# A table of maximum shift of a host atom and defect formation energy for point defects in crystals that contain sulfur

Each row is one of 16 point defects in crystals that contain sulfur, with its maximum shift of a host atom and defect formation energy as calculated with PET-MAD-S 1.6 in UPET 0.3.1.

| crystal | crystal structure | defect | max. shift of a host atom (Å) | defect formation energy (eV) |
|---|---|---|---|---|
| Sn4SeS7 | R3m | F interstitial, cell of 25 atoms | 0.795 | −1.5 |
| Li2In2SeS3 | C2 | Se-on-S antisite (site 2 of 2), cell of 48 atoms | 0.138 | 0.2 |
| GaInS3 | R32 | Ga-on-In antisite, cell of 30 atoms | 0.129 | 0.3 |
| ZnCd2Se2S | I-4m2 | S interstitial, cell of 31 atoms | 1.187 | 1.3 |
| SiS2 | I-42d | S vacancy, cell of 23 atoms | 0.523 | 1.3 |
| ZrSn3S8 | R-3m | S vacancy (next to 3 Sn), cell of 23 atoms | 0.461 | 1.7 |
| TaSn2SeS5 | – | Sn-on-S antisite (site 3 of 3), sheet, cell of 36 atoms | 1.011 | 1.9 |
| Zn6SeS5 | Cm | H interstitial, cell of 25 atoms | 0.700 | 2.0 |
| BeCd3Se2S2 | Cmm2 | Be interstitial, cell of 33 atoms | 2.840 | 2.4 |
| CdZnS2 | R3m | Cd interstitial, cell of 29 atoms | 2.840 | 2.8 |
| MoS3 | Imma | Mo vacancy, cell of 31 atoms | 0.307 | 2.8 |
| PbS | rock salt | S interstitial, cell of 33 atoms | 0.982 | 3.1 |
| NbSnS2 | P6_3/mmc | Sn-on-Nb antisite, cell of 32 atoms | 0.143 | 4.7 |
| Mg8TeSe3S4 | P3m1 | S vacancy (site 3 of 4), cell of 47 atoms | 0.282 | 5.0 |
| WMoS4 | – | S-on-W antisite, sheet, cell of 36 atoms | 0.093 | 5.8 |
| BaHfS3 | cubic perovskite | Hf-on-Ba antisite, cell of 40 atoms | 0.235 | 7.4 |

As for defect formation energy and maximum shift of a host atom, I can't see a clear link between them in these numbers. Split the table into the 3 crystals that contain cadmium and the others, and the mean maximum shift of a host atom is 2.289 Å for the first group and 0.446 Å for the second. Energies of the defects are for atoms exchanged with the pure elements, and the defects are neutral.